The table below lists the electron affinity, ionisation energy and minimum direct gap of 6 films that contain sodium, calculated with LDA in Quantum ESPRESSO 7.5. The geometries had been optimized with r2SCAN prior to the calculations reported here.

| crystal | crystal structure | film | electron affinity (eV) | ionisation energy (eV) | minimum direct gap (eV) |
|---|---|---|---|---|---|
| NaBF4(100) | Cmcm | 3.4 Å | 1.848 | 9.5 | 7.67 |
| NaReO4(001) | I4_1/a | 11.5 Å | 4.872 | 8.3 | 3.47 |
| NaMoO3F(010) | P2_1/m | 7.4 Å | 5.218 | 8.4 | 3.20 |
| Na2PtH6(110) | Fm-3m | 5.1 Å | 2.274 | 6.2 | 4.07 |
| Na3Sb(0001) | P6_3/mmc | 19.1 Å | 2.567 | 3.0 | 0.44 |
| NaSbO2(001) | C2/c | 10.9 Å | 3.352 | 5.0 | 1.73 |

The minimum direct gap ranges from 0.44 eV for Na3Sb(0001) to 7.67 eV for NaBF4(100). A crystal with a larger minimum direct gap usually also has a higher ionisation energy, with some exceptions. Na2PtH6(110) and NaMoO3F(010) run against this tendency. Na2PtH6(110) has the larger minimum direct gap of the two (4.07 eV and 3.20 eV), while its ionisation energy is lower (6.2 eV and 8.4 eV).